# Computed minimum direct gap, electron affinity and ionisation energy for films that contain oxygen

Using GPAW with PBE0@PBE, I obtained the minimum direct gap, electron affinity and ionisation energy of 11 films that contain oxygen, listed in the table below. All calculations used structures that had previously been relaxed with r2SCAN.

```
crystal	crystal structure	film	minimum direct gap (eV)	electron affinity (eV)	ionisation energy (eV)
Cs2O(11-20)	R-3m	8.3 Å	2.80	0.86	3.574
LaSO(110)	Cmce	5.4 Å	4.10	1.02	5.088
Ta2O5(010)	Cmmm	19.5 Å	4.50	3.71	7.213
ZnO(110)	zinc blende	9.7 Å	3.52	4.30	7.820
Ge2N2O(110)	Cmc2_1	9.8 Å	4.39	3.63	7.858
TaNO(001)	P2_1/c	10.3 Å	3.90	4.18	8.030
SiO2(110)	C222_1	13.0 Å	4.53	3.56	8.085
LaTaO4(010)	P2/c	11.3 Å	6.81	1.54	8.280
SnSiO4(010)	Cmmm	6.4 Å	4.24	5.02	9.241
GeO2(110)	I-42d	5.4 Å	5.09	4.73	9.784
NaIO4(001)	I4_1/a	5.9 Å	5.40	4.53	9.921
```

In general, the ionisation energy is higher where the electron affinity is larger, though not in every case. The tendency does not hold for ZnO(110) and LaTaO4(010). The electron affinity of ZnO(110) is larger (4.30 eV, against 1.54 eV for LaTaO4(010)). Its ionisation energy is lower (7.820 eV, against 8.280 eV). SnSiO4(010) has the largest electron affinity in the table, at 5.02 eV, while the smallest electron affinity, 0.86 eV, belongs to Cs2O(11-20).